Sheets that contain bismuth: band gap and ionisation energy

The table covers 8 sheets that contain bismuth. For each one it lists the band gap and ionisation energy, as calculated in VASP 6.6.1 with PBEsol. Keep in mind that the structures were not relaxed with the same method: the relaxation was done with PBE.

| crystal | band gap (eV) | ionisation energy (eV) |
|---|---|---|
| LiBiCl4 | 2.8 | 7.5 |
| Bi2TeSe2 | 1.0 | 6.0 |
| BiSbTeSe2 | 0.8 | 5.7 |
| BiSb3Te2Se4 | 0.8 | 5.6 |
| BiSb5Te3Se6 | 0.7 | 5.6 |
| GaBi2SbTe6 | 0.3 | 5.1 |
| GeSnBi4Te8 | 0.6 | 5.1 |
| BiSb3Te6 | 0.5 | 4.5 |

On the whole, ionisation energy and band gap move in the same direction here. Crystals with a higher ionisation energy mostly show a larger band gap. A counterexample is GaBi2SbTe6, which has a higher ionisation energy than BiSb3Te6 (5.1 eV against 4.5 eV) and still a band gap that is smaller (0.3 eV against 0.5 eV). Among the crystals that contain antimony, of which there are 5, the ionisation energy averages 5.3 eV. The rest of the table averages 6.2 eV.